Computed formation energy and volume per atom for crystals that contain selenium

Computed with MACE-MPA-0 (MACE): formation energy and volume per atom for 19 crystals that contain selenium. Mean atomic masses are from the formulas, not from the runs.

| crystal | formation energy (eV/atom) | mean atomic mass (u) | volume per atom (Å³) |
|---|---|---|---|
| Na2Se (P6_3/mmc) | -1.000 | 42 | 23.47 |
| Mg2TeSe (R3m) | -1.059 | 64 | 30.60 |
| GeP2Se4 (I-4m2) | 0.099 | 64 | 21.83 |
| CuSe (P6_3/mmc) | -0.135 | 71 | 20.58 |
| ScAgSe2 (P4/mmm) | -0.967 | 78 | 21.66 |
| ZrSe2 (P2_1/c) | -1.212 | 83 | 23.48 |
| NiSbSe (P2_13) | -0.305 | 86 | 18.90 |
| Hf2TiNbSe8 (Cmm2) | -0.977 | 94 | 25.19 |
| LiTa2AgSe6 (R3) | -0.548 | 95 | 22.88 |
| GaAgTeSe (P4mm) | 0.060 | 96 | 22.75 |
| Sn3TeSeS (P3m1) | -0.374 | 99 | 28.41 |
| RhSbSe (P2_13) | -0.559 | 101 | 20.40 |
| Ba4Ge2Te3Se4S (Pm) | -1.280 | 102 | 34.43 |
| HfSe2 (fluorite) | -0.971 | 112 | 23.48 |
| BiSb3Te4Se2 (Imm2) | -0.043 | 124 | 30.86 |
| Cs2Pt3Se4 (Fmmm) | -0.737 | 130 | 31.27 |
| Pb4TeSeS2 (P2/m) | -0.502 | 137 | 30.05 |
| CdHg3Te2Se2 (Cmm2) | -0.283 | 141 | 33.89 |
| Hg3Te2Se (Imm2) | -0.197 | 156 | 35.02 |

The formation energy ranges from -1.280 eV/atom for Ba4Ge2Te3Se4S to 0.099 eV/atom for GeP2Se4. The formation energy says little about the mean atomic mass here.